## Calculated transverse speed of sound, static permittivity and maximum zone-centre phonon frequency without LO shift of crystals of four elements

The table below lists the transverse speed of sound, static permittivity and maximum zone-centre phonon frequency without LO shift of 8 crystals of four elements, calculated with PBEsol in VASP 6.6.1.

| crystal | transverse speed of sound (km/s) | static relative permittivity | max. phonon at Γ, no LO shift (cm⁻¹) |
|---|---|---|---|
| Al2Ga2InP5 (Imm2) | 3.516 | 12.1 | 446.19 |
| BaSc2TiO6 (Imm2) | 3.542 | 20.9 | 723.00 |
| ScGaIn2O6 (P-6m2) | 3.332 | 14.7 | 644.88 |
| ScAl2GaN4 (R-3m) | 5.802 | 32.9 | 756.71 |
| BaLiTeF (P4/nmm) | 2.110 | 11.1 | 367.88 |
| Al2GaIn2P5 (Cm) | 3.272 | 12.3 | 433.37 |
| LaNbSi2O8 (I-4m2) | 3.725 | 17.3 | 1031.15 |
| RbAg2PS4 (I-42m) | 1.822 | 9.6 | 513.30 |

BaLiTeF shows the lowest maximum zone-centre phonon frequency without LO shift (367.88 cm⁻¹), and LaNbSi2O8 the highest (1031.15 cm⁻¹). There is a general tendency for the transverse speed of sound to be higher in crystals whose maximum zone-centre phonon frequency without LO shift is higher, with some departures. Compare RbAg2PS4 with Al2GaIn2P5. The maximum zone-centre phonon frequency without LO shift is 513.30 cm⁻¹ for RbAg2PS4 and 433.37 cm⁻¹ for Al2GaIn2P5, so it is higher for RbAg2PS4, yet the transverse speed of sound of RbAg2PS4, 1.822 km/s, is lower than the 3.272 km/s of Al2GaIn2P5. For the 3 crystals that contain oxygen, the maximum zone-centre phonon frequency without LO shift averages 799.68 cm⁻¹. The remaining crystals average 503.49 cm⁻¹.